For 7 films with (11-20) faces that contain phosphorus, the mean nearest-neighbour distance, electron affinity and band gap were calculated with PBEsol, using VASP, and are collected in the following table.

| crystal | crystal structure | film | mean nearest-neighbour distance (Å) | electron affinity (eV) | band gap (eV) |
|---|---|---|---|---|---|
| Al4SbAs2P(11-20) | R3m | 4.1 Å | 2.3979 | 3.8 | 1.8 |
| Ga2InSbP2(11-20) | P3m1 | 4.1 Å | 2.3918 | 3.8 | 1.6 |
| CdSnP2(11-20) | R3m | 4.2 Å | 2.4511 | 4.2 | 1.3 |
| Al3In2P5(11-20) | R3m | 8.0 Å | 2.3902 | 4.3 | 1.3 |
| GaInSbP(11-20) | R3m | 8.5 Å | 2.4606 | 4.0 | 0.9 |
| K4HgP2(11-20) | R-3m | 14.0 Å | 2.8430 | 2.2 | 0.6 |
| InBP2(11-20) | – | 7 Å, P at the surface | 2.0822 | 4.5 | 0.5 |

A tendency can be seen for the mean nearest-neighbour distance to be smaller where the electron affinity is larger. Against this tendency, CdSnP2(11-20) has a larger electron affinity than Ga2InSbP2(11-20) (4.2 eV against 3.8 eV) and still a larger mean nearest-neighbour distance (2.4511 Å against 2.3918 Å). The largest mean nearest-neighbour distance in the table is found for K4HgP2(11-20) (2.8430 Å), and the smallest for InBP2(11-20) (2.0822 Å).